We calculated the density and mean nearest-neighbour distance of 19 crystals that contain tungsten with PBE as implemented in CP2K, and the values are collected in the table. The values of mean atomic mass were taken from the formulas and were not part of the computed results.

```
crystal      structure  density (g/cm³)  mean atomic mass (u)  mean nearest-neighbour distance (Å)
HfTa2WMo2C6         Pm           12.447                    82                                 2.18
WMo2N3           P-3m1           11.466                    70                                 2.17
Ta2Nb2WGe5        R-3m           10.082                   109                                 2.61
NbW2Mo            P2/m           14.034                   139                                 2.76
TiNi3Ir3W         Pmm2           15.281                   123                                 2.62
HfWO5             Pmma            8.279                    63                                 1.91
WGe2SnO8          P2/m            7.082                    48                                 1.94
ZrWN2              P-6           10.680                    76                                 2.10
WSi2GeO8          C2/m            6.321                    37                                 1.85
WSnO4           P4/mmm            9.281                    61                                 2.16
WN           NiAs type           16.259                    99                                 2.19
TaW5N6            C2/m           16.067                    99                                 2.18
TaW2              Fmmm           18.282                   183                                 2.75
WMoO6            Fm-3m            5.601                    47                                 1.91
W3MoC4            Amm2           13.860                    87                                 2.20
ZrWSi2O8            Pm            6.339                    38                                 1.86
ZrWN2            P-3m1           11.232                    76                                 2.22
NiPtW             Imm2           17.259                   146                                 2.65
TaWSiC            P3m1           12.722                   101                                 2.31
```

The mean atomic mass tended to be higher where the mean nearest-neighbour distance was larger, with some exceptions. The trend was broken by ZrWN2 (P-3m1) and TaW5N6: although the mean nearest-neighbour distance was larger for ZrWN2 (P-3m1) (2.22 Å) than for TaW5N6 (2.18 Å), the mean atomic mass of ZrWN2 (P-3m1) was lower, at 76 u against 99 u. Of the crystals in the table, NbW2Mo had the largest mean nearest-neighbour distance (2.76 Å) and WSi2GeO8 the smallest mean nearest-neighbour distance (1.85 Å).